**Computed lattice parameter a, density and formation energy for crystals of space group P4mm that contain ruthenium**

Using GPAW at the r2SCAN level, the lattice parameter a, density and formation energy were worked out for 9 crystals of space group P4mm that contain ruthenium, as the table shows. No calculation was needed for the mean atomic mass, which followed from each formula.

```
crystal      a (Å)  density (g/cm³)  formation energy (eV/atom)  mean atomic mass (u)
TiAlRhRu     3.056             8.26                       -0.99                 69.71
NbAlNiRu     2.988             8.32                       -0.44                 69.91
Al7NiPt2Ru4  3.027             9.21                       -0.84                 74.43
TiTaAlRu     2.961             9.31                       -0.36                 89.22
TiNi3Ru3Mo   3.727            10.04                       -0.18                 77.89
Ti3TaNb4Ru8  3.060            10.21                       -0.49                 94.05
TiTaCo3Ru3   3.725            11.36                       -0.12                 88.60
TaNb2Ru2W    3.193            12.88                       -0.25                125.46
TiIr3Ru3Mo   3.854            14.91                       -0.35                127.96
```

Among these crystals, TiIr3Ru3Mo had the largest lattice parameter a, at 3.854 Å, and TiTaAlRu the smallest, at 2.961 Å. Broadly, the crystals with the larger lattice parameters a were also those with the higher densities. Not every pair followed this tendency. TiAlRhRu had the larger lattice parameter a (3.056 Å against 2.961 Å for TiTaAlRu), yet its density was lower: 8.26 g/cm³ against 9.31 g/cm³. Among the 4 crystals that contain aluminium, the lattice parameter a averaged 3.008 Å, against 3.512 Å among the rest.